## Distance to the site's neighbours, change in volume per atom and density of states near the Fermi level for a set of point defects in crystals that contain titanium

This table holds 15 point defects in crystals that contain titanium. The distance to the site's neighbours, change in volume per atom and density of states near the Fermi level shown for each were calculated with PBEsol in VASP.

```
crystal     crystal structure                                           defect  mean distance to neighbours (Å)  change in volume (%)  DOS within 0.4 eV of the Fermi level (states/eV per atom)
ZrTi2TaSi8               Pmm2                                         6.25% Sb                            2.674                  3.22                                                      0.403
ZrTi3Si8                   Cm                       Hf-doped, cell of 24 atoms                            2.714                  1.79                                                      0.277
Ti2HgSn                  Pmmm                                           25% Bi                            3.002                  1.66                                                      0.818
TiTaAlC                 P-3m1                                           25% Nb                            2.175                  0.32                                                      0.327
ZrTi2N3                I4/mmm                       Sn-doped, cell of 30 atoms                            2.206                  2.28                                                      0.378
TiTaC2                   R-3m                                          12.5% S                            2.376                  5.55                                                      0.294
Ti2TaAlC2            P6_3/mmc                                         8.33% Mg                            2.235                  0.90                                                      0.342
Ti2NbCN2                 Immm                                           25% Mo                            2.173                  0.78                                                      0.401
TiTaSi4                P2_1/m                                         6.25% Bi                            2.780                  4.63                                                      0.461
Hf3TiC2N2                 R3m                                         8.33% Zr                            2.276                  0.26                                                      0.264
Ti2W5                    Fmmm                                           25% Zr                            2.795                  1.99                                                      0.798
Ti3TaSi4                 Pmmm                       Al-doped, cell of 32 atoms                            2.750                  0.33                                                      0.582
TiNbSi2                  Immm  10% As, +0.5% biaxial strain in the (001) plane                            2.859                 −0.08                                                      0.507
Ti4AlSi3               I4/mmm                       As-doped, cell of 32 atoms                            2.762                  0.63                                                      0.629
TiCo2             cubic Laves                        V-doped, cell of 24 atoms                            2.715                 −0.70                                                      1.451
```

- No crystal in the table has a density of states near the Fermi level above that of V-doped TiCo2 (1.451 states/eV per atom) or below that of Hf3TiC2N2 with 8.33% Zr (0.264 states/eV per atom).
- I see a tendency for density of states near the Fermi level and distance to the site's neighbours to go up together, with some exceptions.
- There are exceptions, such as Ti2NbCN2 with 25% Mo and Hf-doped ZrTi3Si8: Ti2NbCN2 with 25% Mo has the higher density of states near the Fermi level (0.401 states/eV per atom against 0.277 states/eV per atom), yet its distance to the site's neighbours is smaller (2.173 Å against 2.714 Å).
- I also find an exception in V-doped TiCo2 and TiNbSi2 with 10% As. With a higher density of states near the Fermi level than TiNbSi2 with 10% As (1.451 states/eV per atom versus 0.507 states/eV per atom), V-doped TiCo2 still has a smaller distance to the site's neighbours, 2.715 Å versus 2.859 Å.